**Films that contain magnesium: minimum direct gap and electron affinity**

Below are minimum direct gap and electron affinity for 11 films that contain magnesium. They come from calculations with TASK, carried out in VASP 6.6.1. Structural relaxation was done beforehand with HSE06.

| crystal | crystal structure | film | minimum direct gap (eV) | electron affinity (eV) |
|---|---|---|---|---|
| MgNiO3(0001) | R-3 | 9.0 Å | 1.8 | 6.0 |
| MgGeO3(10-11) | R-3 | 8.2 Å | 4.4 | 1.6 |
| Mg2CdSe3(010) | Cc | 19.0 Å | 3.7 | 2.8 |
| SrMg2As2(11-20) | P-3m1 | 17.6 Å | 2.8 | 1.7 |
| Sr2MgSb2(110) | Cmc2_1 | 9.2 Å | 1.9 | 1.0 |
| MgZn2P2(11-20) | P-3m1 | 7.8 Å | 2.3 | 2.6 |
| MgSnPbSe3(11-20) | P3m1 | 4.1 Å | 3.3 | 2.1 |
| BaMg2As2(11-20) | P-3m1 | 13.4 Å | 2.6 | 1.6 |
| MgSn2Pb2Se5(100) | Imm2 | 8.3 Å | 1.9 | 2.6 |
| Mg3N2(10-10) | P6_3/mmc | 12.0 Å | 1.4 | 1.4 |
| MgS(11-20) | wurtzite | 14.1 Å | 5.9 | 1.0 |

Knowing the electron affinity of a crystal here says little about its minimum direct gap. The largest minimum direct gap in the table belongs to MgS(11-20) (5.9 eV), the smallest to Mg3N2(10-10) (1.4 eV).